Band gap and ionisation energy of films with (100) faces

The table below lists the band gap and ionisation energy of 9 films with (100) faces, which I calculated with HSE03 in VASP. All structures used here had already been relaxed with PBEsol.

| crystal | crystal structure | film | band gap (eV) | ionisation energy (eV) |
|---|---|---|---|---|
| KC(100) | Immm | 9.3 Å | 3.566 | 4.5 |
| MgGeN2(100) | Pna2_1 | 11.0 Å | 2.317 | 5.5 |
| Bi2SO2(100) | I4/mmm | 7.6 Å | 2.263 | 5.3 |
| Zn3CdHgSe5(100) | Imm2 | 6.2 Å | 1.947 | 5.7 |
| LaCuSeO(100) | P4/nmm | 4.0 Å | 1.901 | 4.5 |
| Ag2Se(100) | P2_12_12_1 | 9.0 Å | 1.763 | 5.8 |
| GaIn2As3(100) | I-4m2 | 8.4 Å | 1.385 | 5.1 |
| PbTe(100) | NiAs type | 4.5 Å | 1.333 | 5.0 |
| Hg3Te2Se(100) | I-4m2 | 9.1 Å | 0.981 | 5.3 |

Knowing the band gap of a crystal in this set tells me little about its ionisation energy.